The mean nearest-neighbour distance, minimum direct gap and density given here for 14 crystals that contain aluminium came from PBE+D3 calculations run in CP2K 2026.2.

```
crystal             mean nearest-neighbour distance (Å)  minimum direct gap (eV)  density (g/cm³)
Al3GaSb4 (I-42m)                                   2.69                      0.9             4.43
GaAlSb2 (P-4m2)                                    2.68                      0.5             4.76
AlIn7AsP7 (Pm)                                     2.52                      0.5             4.53
AlGa2InAs4 (P-4m2)                                 2.50                      0.3             4.89
GaAl3As4 (I-42m)                                   2.47                      1.4             4.02
AlInCu2Se4 (I-4)                                   2.44                      0.2             5.24
AlGa2InS6 (R3)                                     2.41                      1.0             4.10
AlPbS2F (P4/mmm)                                   2.34                      0.8             5.93
Al2S3 (C2/m)                                       2.28                      1.6             2.66
BaAlSiH (P3m1)                                     2.15                      1.3             3.85
LaAlO3 (I4/mcm)                                    2.04                      3.5             6.46
AlAgO2 (P6_3/mmc)                                  1.97                      2.4             6.22
AlB5P6 (P-62m)                                     1.90                      0.5             2.15
AlCuO2 (R-3m)                                      1.90                      2.6             5.05
```

Across these crystals, the density and the minimum direct gap varied without any clear relation to each other. Of all entries, LaAlO3 had the highest density, at 6.46 g/cm³, and AlB5P6 the lowest, at 2.15 g/cm³.